## Point defects in crystals that contain chromium compared by substitution energy and gap between filled and empty levels

The table lists the substitution energy and gap between filled and empty levels of 8 point defects in crystals that contain chromium, all calculated with PBE in VASP.

```
crystal,crystal structure,defect,substitution energy (eV),gap between filled and empty levels (eV)
CrCuGe2O6,R3,"Ti-doped, cell of 40 atoms",-2.371,0.00
Cr2MoSi6,C222,"V-doped, cell of 36 atoms",-0.214,0.00
CrAgSeS,R3m,"P-doped, cell of 28 atoms",0.724,0.00
LiCrO2,C2/m,"F-doped, cell of 32 atoms",1.012,0.44
Cr4AlCuS8,F-43m,"Cd-doped, cell of 28 atoms",1.682,0.00
CrSi2,P6_422,"Sn-doped, cell of 27 atoms",2.622,0.25
ZnCr2O4,I4_1/amd,"N-doped, cell of 28 atoms",3.290,0.12
CrF3,R-3c,"H-doped, cell of 32 atoms",4.137,0.70
```

On the whole, the crystals with a larger gap between filled and empty levels are also the ones with a higher substitution energy. Take F-doped LiCrO2 and N-doped ZnCr2O4: the gap between filled and empty levels is larger for F-doped LiCrO2 (0.44 eV against 0.12 eV), but the substitution energy is lower (1.012 eV against 3.290 eV). All defects here are neutral. Their energies are for atoms exchanged with the pure elements.